**The bulk modulus, Young's modulus, longitudinal speed of sound and density of crystals that contain platinum from calculation**

Every value in the table below is a calculated one: UPET was used with PET-OMat-S to obtain the bulk modulus, Young's modulus, longitudinal speed of sound and density of 18 crystals that contain platinum.

| crystal | bulk modulus (GPa) | Young's modulus (GPa) | longitudinal speed of sound (km/s) | density (g/cm³) |
|---|---|---|---|---|
| PtRu5 (P-6m2) | 284.23 | 362.19 | 5.855 | 13.76 |
| Ni3PtW (Cm) | 235.04 | 245.10 | 4.969 | 14.51 |
| CoNi3Pt2 (C2/m) | 206.84 | 244.91 | 4.928 | 13.68 |
| NiPdPtRu (Pmmm) | 218.89 | 234.23 | 4.950 | 13.75 |
| Fe2Ni3Pt3 (Pmm2) | 144.32 | 213.40 | 4.317 | 13.83 |
| Ta8Ni3Pt (I4_122) | 212.27 | 210.89 | 4.519 | 15.55 |
| MnFePt6 (P4/mmm) | 194.25 | 205.62 | 4.099 | 17.71 |
| Co3Pd3Pt2 (P4mm) | 171.38 | 197.99 | 4.529 | 13.28 |
| YNiPt4 (Cmmm) | 176.11 | 179.53 | 4.239 | 14.81 |
| TiAlCoPt (Pmmm) | 172.66 | 177.64 | 5.179 | 9.76 |
| Ta2PtO6 (P4_2/mnm) | 183.25 | 172.00 | 5.282 | 9.63 |
| NaPt2 (cubic Laves) | 119.74 | 144.49 | 3.923 | 12.60 |
| MnPtSiGe (P2_1) | 124.62 | 141.21 | 4.369 | 10.29 |
| Pt8SeS7 (P1) | 138.45 | 130.97 | 4.334 | 10.84 |
| Hf4CdPt (C2/m) | 124.66 | 123.61 | 3.685 | 13.73 |
| LaPtBi (half-Heusler) | 77.99 | 90.50 | 3.414 | 10.65 |
| Co2NiPtGe8 (C2/m) | 118.84 | 75.17 | 4.341 | 8.21 |
| Al8Ag3Au4Pt (P1) | 96.11 | 73.82 | 3.803 | 9.13 |

A higher Young's modulus and a higher density tend to go together in these crystals, even if not every crystal fits the pattern. Not every pair follows this pattern. Compare CoNi3Pt2 and YNiPt4: CoNi3Pt2 has the higher Young's modulus, 244.91 GPa to 179.53 GPa, and still its density, 13.68 g/cm³, is lower than the 14.81 g/cm³ of YNiPt4. The density is highest for MnFePt6 (17.71 g/cm³) and lowest for Co2NiPtGe8 (8.21 g/cm³). Although the Young's modulus is almost equal for YNiPt4 (179.53 GPa) and TiAlCoPt (177.64 GPa), their density differs clearly, 14.81 g/cm³ against 9.76 g/cm³.